**Calculated change in volume per atom and distance to the site's neighbours of point defects in crystals that contain aluminium**

For 11 point defects in crystals that contain aluminium, the change in volume per atom and distance to the site's neighbours were calculated with PET-MAD-S 1.6 using UPET and are given below.

| crystal | crystal structure | defect | change in volume (%) | mean distance to neighbours (Å) |
|---|---|---|---|---|
| Sc2AlSi2 | P4/mbm | Ge-doped, cell of 30 atoms | 0.11 | 2.65 |
| Al2Ru | I4/mmm | Ge-doped, cell of 48 atoms | 0.10 | 2.81 |
| Al2GaIn3Sb3As3 | Cm | 11.1% Ge | -0.82 | 2.59 |
| Al2Ga2SiO8 | C2/m | Ge-doped, cell of 26 atoms | 0.13 | 1.78 |
| Al2PN | R3m | 25% Si | -2.45 | 1.77 |
| AlNi | CsCl type | 25% Zn | -0.51 | 2.48 |
| AlGa10InAs2P10 | P1 | Si-doped, cell of 24 atoms | 0.88 | 2.37 |
| Al2Cu | I4/mcm | 12.5% Nb | 3.91 | 2.66 |
| ThAl4C4 | I4/m | Hg-doped, cell of 27 atoms | 2.97 | 2.29 |
| Al2Ga3As5 | R3m | Se-doped, cell of 40 atoms | 0.54 | 2.57 |
| GaAlAs2 | P3m1 | Zn-doped, −0.8% biaxial strain in the (0001) plane, cell of 36 atoms | -0.06 | 2.43 |

In this table, the distance to the site's neighbours and the change in volume per atom show no clear relation.